**Computed minimum optical phonon frequency, elastic constant C12 and elastic constant C33 for a set of crystals of space group P3m1 that contain selenium**

Each row gives the calculated minimum optical phonon frequency, elastic constant C12 and elastic constant C33 for one of 13 crystals of space group P3m1 that contain selenium. The calculations used Stillinger-Weber, run in LAMMPS 22 Jul 2025.

| crystal | min. optical phonon at Γ (cm⁻¹) | C12 (GPa) | C33 (GPa) |
|---|---|---|---|
| Zn5CdSeS5 | 42.4 | 57.7 | 134.64 |
| Zn8TeSe3S4 | 30.2 | 74.1 | 130.21 |
| Cd6SeS5 | 42.5 | 34.5 | 119.11 |
| Zn6Se5S | 39.1 | 50.0 | 117.82 |
| Cd2Hg6Se3S5 | 20.6 | 45.3 | 101.56 |
| Zn2Cd4Se5S | 32.1 | 40.3 | 99.96 |
| CdHg3Se2S2 | 36.1 | 44.7 | 97.22 |
| Cd3TeSeS | 54.3 | 31.1 | 96.83 |
| Hg8Se3S5 | 18.7 | 48.6 | 96.81 |
| Zn4Hg2Te3Se3 | 25.1 | 46.4 | 93.99 |
| Cd5HgTeSe5 | 28.6 | 33.6 | 92.38 |
| Cd3HgTeSe3 | 36.6 | 32.4 | 90.61 |
| Zn2HgTeSe2 | 40.8 | 49.8 | 89.90 |

Sorting by minimum optical phonon frequency gives no consistent order in elastic constant C33. Averaged over the 7 crystals that contain mercury, the minimum optical phonon frequency is 29.5 cm⁻¹. The remaining crystals average 40.1 cm⁻¹. At the two ends of the range in minimum optical phonon frequency stand Cd3TeSeS, with 54.3 cm⁻¹, and Hg8Se3S5, with 18.7 cm⁻¹.